Below are change in volume per atom and distance to the site's neighbours of 8 point defects in crystals that contain indium. None of the values is measured. They were computed in VASP with PBE+D3(BJ).

| crystal | crystal structure | defect | change in volume (%) | mean distance to neighbours (Å) |
|---|---|---|---|---|
| InSb3Te3Se3 | R3m | 16.7% Sn | -0.7 | 2.933 |
| GaIn3Te2Se2 | P3m1 | 8.33% Hg | -0.8 | 2.784 |
| GaIn3TeSe3 | P3m1 | 25% Ge | 0.7 | 2.574 |
| GaIn3Se4 | P3m1 | 16.7% Pb | -0.9 | 2.952 |
| InSe | P6_3/mmc | P-doped, cell of 32 atoms | -1.0 | 2.518 |
| GaInSeS | P3m1 | 25% As | 0.0 | 2.732 |
| GaInS2 | P-6m2 | 25% Br | 1.1 | 2.872 |
| Ga3InTe2Se2 | P3m1 | 8.33% Si | -0.5 | 2.562 |

There is no clear pattern between the distance to the site's neighbours and the change in volume per atom in this data. Compare GaIn3TeSe3 with 25% Ge and Ga3InTe2Se2 with 8.33% Si. Their distances to the site's neighbours are 2.574 Å and 2.562 Å, nearly equal. Their changes in volume per atom are 0.7 % and -0.5 %, clearly apart. For change in volume per atom, GaInS2 with 25% Br leads with 1.1 %. P-doped InSe comes last with -1.0 %.